Calculated values of bulk modulus, Young's modulus, formation energy and mean nearest-neighbour distance for crystals that contain cobalt

For 14 crystals that contain cobalt, the following table gives the bulk modulus, Young's modulus, formation energy and mean nearest-neighbour distance. These values come from calculations with SevenNet-0, carried out in SevenNet 0.13.0.

| crystal | bulk modulus (GPa) | Young's modulus (GPa) | formation energy (eV/atom) | mean nearest-neighbour distance (Å) |
|---|---|---|---|---|
| MnCo2Pt5 (Cmmm) | 212.31 | 137.19 | -0.12 | 2.7073 |
| Co2Cu2AgAuSn2 (Pmmm) | 119.09 | 67.32 | 0.12 | 2.7068 |
| Nb6CoRh (Pm-3) | 200.94 | 131.65 | -0.13 | 2.6077 |
| Al2CoCuRu2 (P4/mmm) | 212.35 | 149.02 | -0.29 | 2.5495 |
| Al2CoCu (Heusler) | 149.40 | 64.32 | -0.41 | 2.5130 |
| Co3PdIr (P2/m) | 195.44 | 180.40 | 0.11 | 2.5025 |
| Co3Ni3Pt2 (Pm) | 261.96 | 217.37 | 0.05 | 2.4995 |
| FeCo3 (C2/m) | 187.48 | 146.55 | -0.03 | 2.4810 |
| Rb2Co3S4 (Fmmm) | 22.12 | 25.55 | -0.61 | 2.4617 |
| Co4Cu (Cm) | 155.89 | 132.60 | 0.07 | 2.4597 |
| MnFeCo2 (P4mm) | 385.47 | 278.09 | -0.01 | 2.4012 |
| MnCoAs2 (Pmn2_1) | 120.93 | 131.26 | -0.32 | 2.3470 |
| Co3NiSiGe (P3m1) | 193.31 | 70.66 | -0.34 | 2.3441 |
| Co3IrSi3Ge (Pm) | 189.82 | 166.62 | -0.52 | 2.3321 |

The table suggests that the bulk modulus follows the Young's modulus in the same direction, so that a higher Young's modulus generally goes along with a higher bulk modulus. FeCo3 and Nb6CoRh run against this tendency. FeCo3 has the higher Young's modulus (146.55 GPa against 131.65 GPa), while its bulk modulus of 187.48 GPa is lower than the 200.94 GPa of Nb6CoRh. Another case runs against the tendency too. The Young's modulus of Co4Cu is higher than that of Co3NiSiGe, 132.60 GPa as against 70.66 GPa, but Co4Cu shows a lower bulk modulus, 155.89 GPa as opposed to 193.31 GPa. The two ends of the table in bulk modulus are MnFeCo2, with 385.47 GPa, and Rb2Co3S4, with 22.12 GPa, the former having the highest bulk modulus and the latter the lowest bulk modulus.